Using LDA as implemented in FLEUR MaX-R8.1, the band gaps were computed for 6 crystals with the half-Heusler structure that contain germanium. The table summarizes these values. Structural relaxation was done separately, with PBEsol, before the properties were calculated. The mean atomic mass needs no calculation, since it is determined by the formula of each crystal.

| crystal | mean atomic mass (u) | band gap (eV) |
|---|---|---|
| LiGaGe | 49.76 | 0.00 |
| TiNiGe | 59.73 | 0.67 |
| TiPdGe | 75.64 | 0.72 |
| ZrPdGe | 90.09 | 0.70 |
| TiPtGe | 105.19 | 0.86 |
| ZrPtGe | 119.64 | 1.25 |

The values of band gap span the interval between LiGaGe, at 0.00 eV, and ZrPtGe, at 1.25 eV. In general, the band gap is larger where the mean atomic mass is higher, with some exceptions. The comparison of ZrPdGe with TiPdGe runs against this pattern. Although ZrPdGe has a higher mean atomic mass (90.09 u versus 75.64 u), its band gap of 0.70 eV is smaller than that of TiPdGe (0.72 eV). The series TiNiGe 0.67 eV, TiPdGe 0.72 eV, TiPtGe 0.86 eV differs only in one element, taken from successive rows of the same group, and its band gap increases throughout.